**Crystals of space group C2/m: computed band gaps**

LAK calculations with VASP 6.6.1 were performed for 10 crystals of space group C2/m, and the resulting band gaps are given in the table. All calculations were carried out on structures previously relaxed with PBE+D3(BJ). Unlike the other quantities, the mean atomic mass is fixed by the chemical formula and requires no calculation.

```
crystal    mean atomic mass (u)  band gap (eV)
InAgCl4                   60.75          2.443
Y4TeSeO4                  62.62          1.871
Sb2S3                     67.94          1.308
SnSeS                     76.58          1.270
SbSeS                     77.60          1.108
TiSn4S10                  56.22          0.870
Sb2Se3                    96.09          0.585
Sb4TeSeO4                 75.76          0.230
TiSnS4                    49.14          0.000
Se                        78.97          0.000
```

A clear connection between mean atomic mass and band gap cannot be established from these data. Although the mean atomic masses of SnSeS and Sb4TeSeO4 are almost equal, at 76.58 u and 75.76 u, their band gaps differ markedly, at 1.270 eV and 0.230 eV.